Crystals that contain strontium, computed minimum direct gap and formation energy

The following table contains the minimum direct gap and formation energy of 9 crystals that contain strontium. All values are calculated, using HSE06 in VASP.

```
crystal    structure  minimum direct gap (eV)  formation energy (eV/atom)
SrSnO3          Pnma                      3.7                      -2.318
SrAlGaSe4     P4/nbm                      3.1                      -1.322
SrNiO2          Cmcm                      3.3                      -2.083
Sr2CaTe3       P-3m1                      3.3                      -1.907
Sr2ScBiO6        R-3                      4.0                      -2.519
Sr5TeSe4        I4/m                      3.3                      -2.185
Sr2HfTiO6       I4/m                      4.3                      -3.427
SrNiO3        P6_3mc                      3.3                      -1.747
SrMgO2        P4/mmm                      3.5                      -2.425
```

A larger minimum direct gap generally goes together with a lower formation energy in this table. The tendency does not hold for SrSnO3 and SrMgO2. Although the minimum direct gap of SrSnO3 is larger (3.7 eV, compared with 3.5 eV), its formation energy of -2.318 eV/atom is higher than the -2.425 eV/atom of SrMgO2. Of the crystals in the table, Sr2HfTiO6 has the largest minimum direct gap (4.3 eV) and SrAlGaSe4 the smallest (3.1 eV). Taking the 6 crystals that contain oxygen as a group gives a mean minimum direct gap of 3.7 eV, compared with 3.2 eV for the rest of the table.